**Results for films that contain ruthenium: density of states near the Fermi level and work function**

The following table summarises the density of states near the Fermi level and work function obtained so far for 6 films that contain ruthenium. Every value comes from a calculation with AM05, run in SIESTA. Before these calculations, the crystal structures had been relaxed with PBEsol.

| crystal | crystal structure | film | DOS within 0.2 eV of the Fermi level (states/eV per atom) | work function (eV) |
|---|---|---|---|---|
| YRu2P2(100) | I4/mmm | 10.0 Å | 0.483 | 3.9 |
| NiRuSi2(110) | P4/mmm | 8.2 Å | 0.565 | 4.6 |
| RuO2(110) | Pa-3 | 6.8 Å | 0.607 | 4.7 |
| TiCuRuW(110) | P4mm | 6.6 Å | 1.010 | 4.5 |
| CoRh2Ru(100) | – | 8 Å, Ru at the surface | 1.551 | 5.2 |
| CoRu(001) | – | 8 Å, Ru at the surface | 1.729 | 5.3 |

The largest work function in the table belongs to CoRu(001) (5.3 eV), and the smallest to YRu2P2(100) (3.9 eV). The table suggests that a higher density of states near the Fermi level goes, more often than not, with a larger work function. The comparison between TiCuRuW(110) and NiRuSi2(110) runs the other way. Although the density of states near the Fermi level of TiCuRuW(110) is higher, at 1.010 states/eV per atom against 0.565 states/eV per atom, its work function is smaller, at 4.5 eV against 4.6 eV.